## Calculated lattice parameter a and maximum atomic spin moment of crystals of space group Imma

The values in this table are calculated lattice parameter a and maximum atomic spin moment for 7 crystals of space group Imma, obtained with PBE+U as implemented in VASP.

```
crystal    a (Å)  max. spin moment of an atom (μB)
CrTl2CoF7   7.68                              2.92
CsMgVF6     7.36                              1.90
Y2NiBiO7    7.28                              1.50
RbZnNiF6    7.24                              2.30
GaFeNiO4    5.93                              4.22
Ga2FeO4     5.88                              3.73
FeCo2O4     5.86                              4.27
```

- CrTl2CoF7 has the largest lattice parameter a, 7.68 Å, while FeCo2O4 has the smallest, 5.86 Å.
- A larger maximum atomic spin moment is, as a rule, accompanied by a smaller lattice parameter a.
- CrTl2CoF7 departs from this pattern relative to Y2NiBiO7. Its maximum atomic spin moment is larger, 2.92 μB against 1.50 μB, while its lattice parameter a is larger, 7.68 Å against 7.28 Å.
- The mean lattice parameter a is 5.89 Å for the 3 crystals that contain iron and 7.39 Å for the others.